## Results for crystals of space group P6_3/mmc: maximum zone-centre phonon frequency without LO shift and minimum optical phonon frequency

Here we collect 13 crystals of space group P6_3/mmc and their maximum zone-centre phonon frequency without LO shift and minimum optical phonon frequency. Every value was calculated with PET-OMat-S, using UPET 0.3.1.

```
crystal  max. phonon at Γ, no LO shift (cm⁻¹)  min. optical phonon at Γ (cm⁻¹)
Ba3ReH7                                  1673                           -31.39
ReB2                                      774                           150.62
AlInO3                                    743                            91.32
BaMnO3                                    639                           -37.79
Nb2InC                                    623                            65.21
Li3Mg                                     323                            72.37
Ti2AlSn                                   323                            34.82
TaGe                                      285                            43.62
Na2MgSn                                   228                            47.22
CaAuAs                                    205                           -27.08
MgAu3                                     204                            47.10
MgAg3                                     203                            66.95
TaPbTe3                                   169                           -70.50
```

The minimum optical phonon frequency and the maximum zone-centre phonon frequency without LO shift show no obvious trend against each other in this set. The minimum optical phonon frequency ranges from -70.50 cm⁻¹ for TaPbTe3 up to 150.62 cm⁻¹ for ReB2. If you see a negative frequency in the phonon table, that is an imaginary mode, and it means the structure is not stable in the form given here.